We report here the surface energy, work function and mean nearest-neighbour distance of 12 films that contain carbon, as calculated at the LDA level in Quantum ESPRESSO.

```
crystal        crystal structure    film  surface energy (J/m²)  work function (eV)  mean nearest-neighbour distance (Å)
WMoC2S2(010)                  Cm   3.7 Å                  -0.06                5.45                               1.8766
NbSiC2(10-10)             P6_3mc  13.8 Å                   1.70                4.95                               1.9083
Ta5VC6(100)                 C2/m  13.2 Å                   1.72                3.95                               2.1192
ZrHfC2(110)               P4/mmm   9.2 Å                   2.06                4.29                               2.2551
Zr2AlC(11-20)           P6_3/mmc   8.2 Å                   2.25                3.19                               2.2940
RbC8(10-10)               P6/mmm   4.3 Å                   2.49                4.41                               1.4547
HfMoCN(11-20)               P3m1   5.9 Å                   3.10                4.19                               2.0552
Hf3CN2(10-10)              P-3m1   8.3 Å                   3.32                4.07                               2.1086
TiVCN(11-20)                 R3m   4.4 Å                   3.48                4.26                               1.9718
TiWCN(11-20)                P3m1   7.2 Å                   3.55                4.49                               2.0486
HfC(110)               rock salt   6.5 Å                   3.99                3.62                               2.1448
ZrHf2C3(001)                Immm  19.5 Å                   4.10                3.88                               2.2540
```

In general, the work function tends to be smaller where the mean nearest-neighbour distance is larger. The comparison of ZrHfC2(110) with Ta5VC6(100) runs counter to this trend. Although ZrHfC2(110) has the larger mean nearest-neighbour distance of the two (2.2551 Å against 2.1192 Å), its work function is larger (4.29 eV against 3.95 eV). WMoC2S2(010) shows the largest work function (5.45 eV) and Zr2AlC(11-20) the smallest (3.19 eV). Crystals that contain zirconium, of which there are 3, show a mean work function of 3.79 eV, against 4.38 eV for the rest of the table.